# Calculated Fermi velocity, bulk modulus and formation energy of crystals with the Heusler structure

The following table holds calculated Fermi velocity, bulk modulus and formation energy for 11 crystals with the Heusler structure. The calculations used PBEsol and were run in GPAW.

```
crystal  mean Fermi velocity (×10⁵ m/s)  bulk modulus (GPa)  formation energy (eV/atom)
Zr2ZnPd                           2.745              132.31                     -0.3801
AlGaRu2                           5.069              225.91                     -0.4662
ScGaAg2                           6.399              107.00                     -0.3551
KAg2Sb                            6.893               49.16                      0.0439
LiPd2Ge                           7.159              142.15                     -0.6136
ZnPd2Bi                           7.879              126.62                     -0.2567
LiMg2Pt                           8.132               75.30                     -0.5849
LiGa2Ir                           8.172              141.78                     -0.4999
Li2CdSn                           9.513               41.37                     -0.3375
LiGa2Au                          10.497               81.53                     -0.3504
Mg2CdAg                          12.615               62.78                     -0.1781
```

The formation energy and the bulk modulus mostly move in opposite directions: crystals with a higher formation energy usually show a lower bulk modulus. Zr2ZnPd and LiMg2Pt go against this tendency: Zr2ZnPd has the higher formation energy of the two (-0.3801 eV/atom against -0.5849 eV/atom), yet its bulk modulus, 132.31 GPa, is higher than that of LiMg2Pt, 75.30 GPa. No crystal here exceeds KAg2Sb in formation energy, and none falls below LiPd2Ge. A mean formation energy of -0.1631 eV/atom is found for the 3 crystals that contain silver, compared with -0.4362 eV/atom for the rest.